Each row gives the calculated density, volume per atom and band gap of one of 10 crystals of space group R3m that contain germanium (PBE, SIESTA).

| crystal | density (g/cm³) | volume per atom (Å³) | band gap (eV) |
|---|---|---|---|
| Si4Ge | 2.9 | 21.418 | 0.584 |
| SiGeSn2 | 4.8 | 29.407 | 0.000 |
| HfGe2N4 | 7.7 | 11.768 | 0.618 |
| Si3Ge3Sn2 | 4.3 | 25.837 | 0.000 |
| Si5Ge3Sn2 | 4.0 | 24.692 | 0.000 |
| Hf2GeSn | 10.1 | 22.537 | 0.000 |
| Si2Ge3 | 4.0 | 22.845 | 0.501 |
| Si2GeSn | 4.1 | 25.209 | 0.000 |
| Ge2SiN4 | 5.5 | 9.833 | 1.737 |
| Ti2Ni2SiGe | 5.9 | 14.778 | 0.714 |

For the 5 crystals that contain tin, the band gap averages 0.000 eV. For the others it averages 0.831 eV. In most pairs of crystals, the one with the larger band gap has the smaller volume per atom. The trend fails for Si2Ge3 against Hf2GeSn. With the larger band gap (0.501 eV against 0.000 eV), Si2Ge3 has the larger volume per atom (22.845 Å³ against 22.537 Å³). Calculated with PBE, band gaps usually come out smaller than measured. Volumes from PBE are usually slightly too large, which makes densities slightly too low.